Each of the 6 crystals that contain bismuth below is given with its net spin moment per atom, elastic constant C44 and shear modulus. These were calculated with PBEsol in the unnamed plane-wave code.

```
crystal	net moment per atom (μB)	C44 (GPa)	shear modulus (GPa)
MnBiO3 (R3c)	0.80	54.6	52.6
ScFeBi2O6 (R3)	0.50	39.9	43.0
CrBiO3 (R32)	0.60	50.7	41.4
GdBi (rock salt)	3.49	18.1	31.0
FeBi2 (I4/mcm)	0.77	19.3	26.5
SrVBi2 (I4/mmm)	0.73	24.3	23.9
```

MnBiO3 has the highest shear modulus in the table, 52.6 GPa. SrVBi2 has the lowest shear modulus, 23.9 GPa. Crystals with a higher elastic constant C44 mostly have a higher shear modulus too. Compare SrVBi2 and GdBi. The elastic constant C44 is higher for SrVBi2 (24.3 GPa) than for GdBi (18.1 GPa). The shear modulus is lower for SrVBi2 (23.9 GPa) than for GdBi (31.0 GPa). The table can be split by whether the crystals contain oxygen. The 3 that do have a mean shear modulus of 45.7 GPa. The others have a mean of 27.1 GPa.